## A table of density of states near the Fermi level and defect formation energy for rhenium vacancies

This table shows the density of states near the Fermi level and defect formation energy of 9 rhenium vacancies. None of the values is measured: all were calculated in VASP 6.6.1 with PBEsol.

```
crystal     crystal structure                                      defect  DOS within 0.4 eV of the Fermi level (states/eV per atom)  defect formation energy (eV)
RuRe                     R-3m                Re vacancy, cell of 31 atoms                                                       0.99                          3.07
MgHfFe2Re2                 Pm  Re vacancy (site 3 of 4), cell of 35 atoms                                                       0.92                          1.85
Re                        hcp                Re vacancy, cell of 35 atoms                                                       0.89                          3.75
IrRe3                  I4/mmm  Re vacancy (site 2 of 2), cell of 31 atoms                                                       0.80                          3.22
ReW3                    Pm-3n                Re vacancy, cell of 31 atoms                                                       0.66                          3.92
Re3As2S3                P-62m                Re vacancy, cell of 23 atoms                                                       0.56                         -0.78
Re2C                 P6_3/mmc                Re vacancy, cell of 23 atoms                                                       0.38                          4.75
ReB2                 P6_3/mmc                Re vacancy, cell of 23 atoms                                                       0.36                          6.06
Re3WB8                   Imm2  Re vacancy (site 1 of 2), cell of 23 atoms                                                       0.30                          5.86
```

Among the crystals in the table, the Re vacancy in RuRe has the highest density of states near the Fermi level (0.99 states/eV per atom), and the Re vacancy in Re3WB8 has the lowest density of states near the Fermi level (0.30 states/eV per atom). Crystals with a higher density of states near the Fermi level tend to have a lower defect formation energy. The tendency is not without exceptions. Compare the Re vacancy in Re with the Re vacancy in Re3As2S3: the density of states near the Fermi level of the Re vacancy in Re, 0.89 states/eV per atom, is higher than the 0.56 states/eV per atom of the Re vacancy in Re3As2S3, and yet the defect formation energy of the Re vacancy in Re, 3.75 eV, is higher than that of the Re vacancy in Re3As2S3, -0.78 eV.

All defects here carry no charge. Their energies are given for atoms exchanged with the pure elements.